Change in volume per atom and distance to the site's neighbours for a set of point defects in crystals that contain ruthenium

In this table, 11 point defects in crystals that contain ruthenium appear with their change in volume per atom and distance to the site's neighbours. None of the numbers were measured. All were calculated with PBEsol in the unnamed plane-wave code.

| crystal | crystal structure | defect | change in volume (%) | mean distance to neighbours (Å) |
|---|---|---|---|---|
| ThRu2 | I4_1/amd | 12.5% Ba, +1% biaxial strain in the (001) plane | 0.8 | 3.2285 |
| BaRuO3 | cubic perovskite | Rb-doped, cell of 35 atoms | -0.7 | 2.8588 |
| Ti4AlRu5 | P4/mmm | 5% Hf | 0.7 | 2.8407 |
| PaInRu2 | I4/mmm | 25% Sn, −0.8% biaxial strain in the (001) plane | 1.2 | 2.8359 |
| RuSe2 | Pa-3 | Sb-doped, cell of 24 atoms | 5.6 | 2.7393 |
| RuSi | P2_12_12_1 | Ga-doped, +1.5% biaxial strain in the (001) plane, cell of 32 atoms | 0.2 | 2.7314 |
| MnRu2Sb | Heusler | Sc-doped, cell of 32 atoms | 0.9 | 2.7159 |
| Ti2TaNbRu4 | P4/mmm | Hf-doped, cell of 32 atoms | 0.4 | 2.7080 |
| NbAlRu2 | Heusler | Ga-doped, cell of 32 atoms | 0.0 | 2.6630 |
| Ni3Pt2Ru | C2/m | 8.33% Cu | 0.2 | 2.6292 |
| SrRu2O6 | P-31m | Se-doped, cell of 27 atoms | 3.2 | 2.3986 |

At the top end of the distance to the site's neighbours range stands ThRu2 with 12.5% Ba with 3.2285 Å. The bottom end is Se-doped SrRu2O6 with 2.3986 Å. No clear connection between change in volume per atom and distance to the site's neighbours can be seen in these data.